### Poisson's ratio, volume per atom and shear modulus of crystals that contain barium

For 20 crystals that contain barium the table gives Poisson's ratio, volume per atom and shear modulus, each value calculated at the rigid-ion Morse level with LAMMPS.

```
crystal              structure  Poisson's ratio  volume per atom (Å³)  shear modulus (GPa)
BaSr2ZrTi2O9             P-3m1           0.2718                13.017                90.79
Ba2SrZrTi2O9             P-3m1           0.2727                13.200                89.68
BaCaSn2O6                 Amm2           0.2444                13.502                86.61
BaSr2Sn3O9               P-3m1           0.2514                13.659                92.13
Ba2CaSn3O9                Cmmm           0.2572                13.672                89.85
Ba4TiSn3O12              Im-3m           0.2552                13.725                91.40
BaSnO3        cubic perovskite           0.2505                14.041                92.23
BaSrZrSnO6                Pmm2           0.2571                14.170                96.50
Ba3ZrSn2O9               P-3m1           0.2542                14.278                94.83
Ba2SrZr2SnO9              Cmmm           0.2586                14.377                98.31
Ba2ZrSnO6                Fm-3m           0.2563                14.395                96.31
Ba2SrZr3O9                Cmmm           0.2614                14.643               102.54
Ba2SrZr3O9               P-3m1           0.2612                14.645               102.57
BaCa3O4                   C2/m           0.2720                15.176                50.15
BaLi2O2               I4_1/amd           0.3234                16.267                19.64
Ba2SnO4                 I4/mmm           0.2918                16.361                48.70
BaSr5O6                  P-62m           0.2819                17.770                35.19
Ba2MnO3                   C2/c           0.3028                18.287                27.30
Ba3MgO4                  Pm-3m           0.2741                18.891                32.74
BaO                  rock salt           0.2824                20.810                29.22
```

If you run down the column, BaLi2O2 has the highest Poisson's ratio at 0.3234, and BaCaSn2O6 has the lowest at 0.2444. There is a tendency here: where the volume per atom is larger, the Poisson's ratio is usually higher too.

An exception is Ba3ZrSn2O9: its volume per atom is larger than that of BaSr2ZrTi2O9 (14.278 Å³ against 13.017 Å³), yet its Poisson's ratio is lower (0.2542 against 0.2718). Averaged over the 10 crystals that contain tin, the Poisson's ratio is 0.2577. For the remaining ones it is 0.2804.

Some of these crystals exist only on paper, and calculations of this kind don't show whether all of them can be made.